# Band gap, ionisation energy and electron affinity of films with (110) faces

Calculated values of band gap, ionisation energy and electron affinity are given for 13 films with (110) faces. The calculations used PBEsol in SIESTA. The geometries used were relaxed with r2SCAN in advance.

```
crystal         crystal structure             film  band gap (eV)  ionisation energy (eV)  electron affinity (eV)
K2NaAlF6(110)               Fm-3m           11.5 Å           5.80                    7.33                     1.5
Cd3TeSe2(110)              Cmc2_1            8.7 Å           1.65                    5.73                     4.1
AlN(110)              zinc blende            6.2 Å           2.57                    5.73                     3.2
InAgSe2(110)                I-42d            6.6 Å           1.50                    5.64                     4.1
AlAs(110)             zinc blende            8.0 Å           1.17                    5.33                     4.2
Cs2PtH3F3(110)               Fmm2           12.4 Å           2.34                    5.21                     2.9
HgCdTe2(110)               Pmc2_1            4.0 Å           1.57                    5.18                     3.6
SiC(110)              zinc blende  6.2 Å, H-capped           2.39                    5.16                     2.8
Ba2FeBiO6(110)              Fm-3m            5.8 Å           0.73                    4.75                     4.0
Si(110)                      Ia-3  7.0 Å, H-capped           1.13                    4.70                     3.6
SnC(110)              zinc blende  8.9 Å, H-capped           1.74                    4.47                     2.7
Ge(110)                      Ia-3  7.4 Å, H-capped           0.69                    4.36                     3.7
LaSO(110)                    Cmce           13.4 Å           1.73                    3.36                     1.6
```

Where the band gap is larger, the electron affinity is mostly smaller. Cd3TeSe2(110) and Si(110) run against this: Cd3TeSe2(110) has the larger band gap (1.65 eV against 1.13 eV), yet its electron affinity is larger, 4.1 eV against 3.6 eV. A similar band gap does not mean a similar electron affinity. For SnC(110) and LaSO(110) the band gap is 1.74 eV and 1.73 eV, but the electron affinity is 2.7 eV and 1.6 eV. The largest electron affinity belongs to AlAs(110) and the smallest electron affinity to K2NaAlF6(110).